**Computed values for crystals that contain molybdenum: density and mean nearest-neighbour distance**

For 12 crystals that contain molybdenum I ran PBEsol calculations in the unnamed code. The table shows the resulting density and mean nearest-neighbour distance. The mean atomic mass isn't a calculated result. It follows directly from the formula. These results don't settle whether each crystal can be made, and some of them are purely hypothetical.

| crystal | structure | mean atomic mass (u) | density (g/cm³) | mean nearest-neighbour distance (Å) |
|---|---|---|---|---|
| WMo3 | Fm-3m | 117.9 | 12.70 | 2.7160 |
| Ag5RhMo2 | Amm2 | 104.3 | 10.86 | 2.6869 |
| Cs4MoPbCl12 | R-3m | 70.0 | 3.82 | 2.7237 |
| Zr3Ta2MoC6 | P3m1 | 67.0 | 9.58 | 2.2440 |
| ZrMo3N4 | P-6m2 | 54.4 | 8.76 | 2.1756 |
| ZrTiMo2Si8 | Pm | 46.3 | 5.28 | 2.4939 |
| Al8Mo3 | C2/m | 45.8 | 5.12 | 2.6151 |
| Ti3Al2Mo3C4 | P-3m1 | 44.5 | 6.11 | 2.2061 |
| TiMoN2 | P-3m1 | 43.0 | 7.43 | 2.1267 |
| MoSnO5 | Amm2 | 42.1 | 5.02 | 1.8885 |
| WMoB8 | Pmmm | 36.6 | 7.23 | 1.8644 |
| MoO3 | P2_1/c | 36.0 | 4.38 | 1.7693 |

Crystals with a larger mean nearest-neighbour distance mostly have a higher mean atomic mass as well, though not in every case. I'd point to Al8Mo3 and Zr3Ta2MoC6 as one exception. The mean nearest-neighbour distance is 2.6151 Å for Al8Mo3 and 2.2440 Å for Zr3Ta2MoC6, while the mean atomic mass is 45.8 u for Al8Mo3 and 67.0 u for Zr3Ta2MoC6, so the mean atomic mass of Al8Mo3 is lower despite its larger mean nearest-neighbour distance. WMo3 and Cs4MoPbCl12 are a good example that a similar mean nearest-neighbour distance doesn't mean a similar mean atomic mass. The mean nearest-neighbour distance values are 2.7160 Å and 2.7237 Å, the mean atomic mass values 117.9 u and 70.0 u.